# Crystals of space group R3m that contain arsenic and their density, bulk modulus and elastic constant C33

We consider here 7 crystals of space group R3m that contain arsenic, whose density, bulk modulus and elastic constant C33 were computed with SevenNet-0 in SevenNet and are listed in the table that follows.

<table>
<tr><th>crystal</th><th>density (g/cm³)</th><th>bulk modulus (GPa)</th><th>C33 (GPa)</th></tr>
<tr><td>Al5SbAs2P2</td><td>3.3</td><td>71</td><td>129</td></tr>
<tr><td>Al4Sb3As</td><td>4.0</td><td>52</td><td>89</td></tr>
<tr><td>In5SbAs2P2</td><td>5.1</td><td>42</td><td>70</td></tr>
<tr><td>Al3Ga2BiAs4</td><td>4.8</td><td>56</td><td>98</td></tr>
<tr><td>Ga2In3Sb2As3</td><td>5.3</td><td>42</td><td>73</td></tr>
<tr><td>Ga5SbAs2P2</td><td>4.8</td><td>58</td><td>108</td></tr>
<tr><td>Ga2AsP</td><td>4.6</td><td>66</td><td>114</td></tr>
</table>

A steady fall in bulk modulus is seen in the series Al5SbAs2P2 71 GPa, Ga5SbAs2P2 58 GPa, In5SbAs2P2 42 GPa, where only one element changes, moving down its group. There is a general tendency for the elastic constant C33 to be higher in those crystals whose bulk modulus is higher. For the other crystals the mean bulk modulus is 50 GPa, while for the 4 that contain phosphorus it is 59 GPa.